Listed here are 6 films with (111) faces that contain silicon with their band gap and electron affinity, calculated at the PBE level using CP2K. The geometry of each crystal comes from a prior relaxation with PBEsol.

```
crystal	crystal structure	film	band gap (eV)	electron affinity (eV)
Si4Cl(111)	–	13 Å, H-capped, Cl at the surface	0.96	4.764
Si4H(111)	–	13 Å, H-capped, H at the surface	1.08	3.669
Mg2Si(111)	antifluorite	7.3 Å	1.01	2.390
Si(111)	diamond	6.3 Å, H-capped	1.53	3.384
Si4Br(111)	–	13 Å, H-capped, Br at the surface	0.91	4.367
Si4F(111)	–	13 Å, H-capped, F at the surface	0.92	5.686
```

- The table shows a general trend of smaller electron affinities in crystals with larger band gaps.
- Si4Cl(111) does not fit this tendency: its band gap is larger than that of Si4Br(111) (0.96 eV against 0.91 eV), yet its electron affinity is larger (4.764 eV against 4.367 eV).
- Si(111) has the largest band gap in the table, at 1.53 eV, while Si4Br(111) has the smallest, at 0.91 eV.